### Table of minimum direct gap, electron affinity and ionisation energy for films that contain thallium

The table below lists minimum direct gap, electron affinity and ionisation energy for 7 films that contain thallium, calculated with r2SCAN in VASP. The calculations used structures previously relaxed with PBE.

| crystal | crystal structure | film | minimum direct gap (eV) | electron affinity (eV) | ionisation energy (eV) |
|---|---|---|---|---|---|
| TlAs(110) | zinc blende | 9.0 Å | 0.394 | 4.5 | 4.9 |
| TlSbTe2(11-20) | R-3m | 11.2 Å | 0.324 | 4.3 | 4.4 |
| TiTl2As2S6(10-10) | P-3 | 5.7 Å | 1.191 | 3.9 | 5.1 |
| CsTl2I3(110) | – | 10 Å, Tl at the surface | 2.491 | 3.7 | 5.8 |
| TlAgTe(010) | Pnma | 9.9 Å | 1.530 | 3.4 | 4.9 |
| ScTlS2(11-20) | P6_3/mmc | 5.7 Å | 1.743 | 2.9 | 4.6 |
| Cs2RbTlI4(11-20) | – | 11 Å, Tl at the surface | 3.966 | 1.7 | 5.6 |

Values of minimum direct gap range from 0.324 eV for TlSbTe2(11-20) to 3.966 eV for Cs2RbTlI4(11-20). Electron affinity and minimum direct gap tend to move in opposite directions: where electron affinity is larger, minimum direct gap is usually smaller. The tendency does not hold for TlAs(110) and TlSbTe2(11-20). With electron affinity values of 4.5 eV and 4.3 eV, the minimum direct gap of TlAs(110) is larger: 0.394 eV against 0.324 eV.